## Density of states near the Fermi level and work function computed for films that contain copper

The table below lists the density of states near the Fermi level and work function of 19 films that contain copper, calculated with PBE in SIESTA 5.4.2. Structural relaxation was carried out separately, with PBEsol, prior to these calculations.

```
crystal          crystal structure                     film  DOS within 0.2 eV of the Fermi level (states/eV per atom)  work function (eV)
ZrHfCu(100)                   I4mm                    6.3 Å                                                       1.20                3.23
LaCu2Ge2(100)               I4/mmm                    8.4 Å                                                       0.50                3.71
SrCu2Sb2(100)               P4/nmm                    6.8 Å                                                       0.39                3.82
TiAlCoCu(110)                 P4mm                    4.0 Å                                                       0.84                3.96
Al3Cu4(11-20)                 R-3m                    6.7 Å                                                       0.33                4.03
Cu4Pt(001)                    Immm                   19.5 Å                                                       0.37                4.08
Cu2Pd3(001)                      –  10 Å, Cu at the surface                                                       1.09                4.14
Al4CuRu(100)                P2_1/m                    8.2 Å                                                       0.45                4.22
CuAg2Sn(100)                Pmn2_1                    4.6 Å                                                       0.49                4.32
TiCoCu2(110)                  P4mm                    4.3 Å                                                       0.63                4.34
CuPtSn2(11-20)               P-3m1                    8.2 Å                                                       0.53                4.34
Ni2CuSn(100)                  Ama2                    6.4 Å                                                       0.67                4.46
TiCuRu2(110)                P4/mmm                    6.5 Å                                                       1.13                4.46
Al2CuRu(110)                  Cmme                    8.6 Å                                                       0.50                4.50
NiCu2Sn(100)                Pmn2_1                    6.4 Å                                                       0.53                4.51
NiCuAg4Sn2(100)                  –   9 Å, Cu at the surface                                                       0.46                4.51
Cu5Au2(100)                   C2/m                    4.4 Å                                                       0.33                4.84
Ca2CuCl2O2(100)             I4/mmm                    7.7 Å                                                       0.32                4.99
TlCu2Se2(100)               I4/mmm                    5.7 Å                                                       0.54                5.12
```

The density of states near the Fermi level ranges from 0.32 states/eV per atom for Ca2CuCl2O2(100) to 1.20 states/eV per atom for ZrHfCu(100). Within this set, the density of states near the Fermi level does not follow the work function in any clear way. Averaged over the 3 crystals that contain titanium, the density of states near the Fermi level is 0.87 states/eV per atom, compared with 0.54 states/eV per atom for the remaining crystals.